### Table of basal-plane product of resistivity and mean free path and basal-plane phonon-limited resistivity at 300 K for crystals that contain platinum

This table lists the basal-plane product of resistivity and mean free path and basal-plane phonon-limited resistivity at 300 K of 12 crystals that contain platinum, as calculated with r2SCAN in the unnamed plane-wave code. The column for mean atomic mass is derived from the formula alone.

```
crystal	structure	basal-plane product of resistivity and mean free path (×10⁻¹⁶ Ω m²)	basal-plane phonon-limited resistivity at 300 K (μΩ cm)	mean atomic mass (u)
Cu3AgPt2	P3m1	7.247	3.27	115
Al3Pt2	P-3m1	14.411	5.11	94
PtRh	P4/nmm	4.125	7.74	149
NiPtGe	P4/nmm	26.344	10.45	109
Pt2SiGe	P4mm	22.921	11.80	123
CuPt3	P4/mmm	4.730	11.82	162
PtSb	NiAs type	10.673	17.04	158
Pd3Pt	P-6m2	4.045	17.32	129
AgPt3	I4/mmm	7.112	20.18	173
CaPt5	P6/mmm	14.773	20.38	169
SrPtAs	P6_3/mmc	10.704	34.88	119
Pt5Mo	P-62m	8.472	43.77	179
```

Crystals with a higher mean atomic mass mostly have a higher basal-plane phonon-limited resistivity at 300 K as well. CuPt3 and SrPtAs go against this tendency. The mean atomic mass of CuPt3 is higher (162 u against 119 u), but its basal-plane phonon-limited resistivity at 300 K is lower (11.82 μΩ cm against 34.88 μΩ cm). The highest basal-plane phonon-limited resistivity at 300 K in the table belongs to Pt5Mo (43.77 μΩ cm), the lowest to Cu3AgPt2 (3.27 μΩ cm).